Table of distance to the site's neighbours, change in volume per atom and substitution energy for point defects in crystals that contain platinum

For 12 point defects in crystals that contain platinum, the distance to the site's neighbours, change in volume per atom and substitution energy were calculated with PBE+D3(BJ). The calculations were run in VASP 6.6.1, and the results are collected in the table.

| crystal | crystal structure | defect | mean distance to neighbours (Å) | change in volume (%) | substitution energy (eV) |
|---|---|---|---|---|---|
| PdPtTe2S2 | Pm | Br-doped, cell of 24 atoms | 2.599 | 0.77 | 0.2 |
| PtSnSe3S | P3m1 | N-doped, cell of 24 atoms | 2.201 | −3.91 | 2.4 |
| PtSn2S6 | P-3m1 | N-doped, cell of 36 atoms | 2.138 | −1.40 | 3.4 |
| ZrPtS4 | P3m1 | Nb-doped, cell of 24 atoms | 2.483 | −2.32 | 1.8 |
| TiPtSe4 | P-3m1 | As-doped, cell of 24 atoms | 2.569 | −0.91 | 1.2 |
| PtSnSe4 | P-3m1 | I-doped, cell of 24 atoms | 3.042 | 4.49 | 0.1 |
| PtSnSe2S2 | P3m1 | Cl-doped, cell of 24 atoms | 2.769 | 1.47 | −0.2 |
| TaPtSeS3 | P3m1 | N-doped, cell of 24 atoms | 2.111 | −2.48 | 3.1 |
| Pt3TeSe5 | P3m1 | Bi-doped, cell of 36 atoms | 2.759 | 1.51 | 0.3 |
| PtSn2Se4S2 | Cm | Cl-doped, cell of 27 atoms | 2.675 | −0.11 | 0.2 |
| Pt2TeSeS2 | P3m1 | Cl-doped, cell of 24 atoms | 2.582 | 1.24 | 0.5 |
| PtTeS | P-3m1 | Sb-doped, cell of 24 atoms | 2.678 | −0.54 | 0.0 |

The largest change in volume per atom in the table is found for I-doped PtSnSe4 (4.49 %), the smallest for N-doped PtSnSe3S (−3.91 %). When the crystals are compared by distance to the site's neighbours, those with the larger values are mostly found to have a larger change in volume per atom too. Sb-doped PtTeS and Cl-doped Pt2TeSeS2 go against this. Although the distance to the site's neighbours of Sb-doped PtTeS (2.678 Å) is larger than that of Cl-doped Pt2TeSeS2 (2.582 Å), a smaller change in volume per atom is obtained for Sb-doped PtTeS: −0.54 % against 1.24 %. A mean change in volume per atom of −0.81 % is found for the 9 crystals that contain sulfur, compared with 1.70 % for the rest.

All defects are taken as neutral. Their energies are given for atoms exchanged with the pure elements.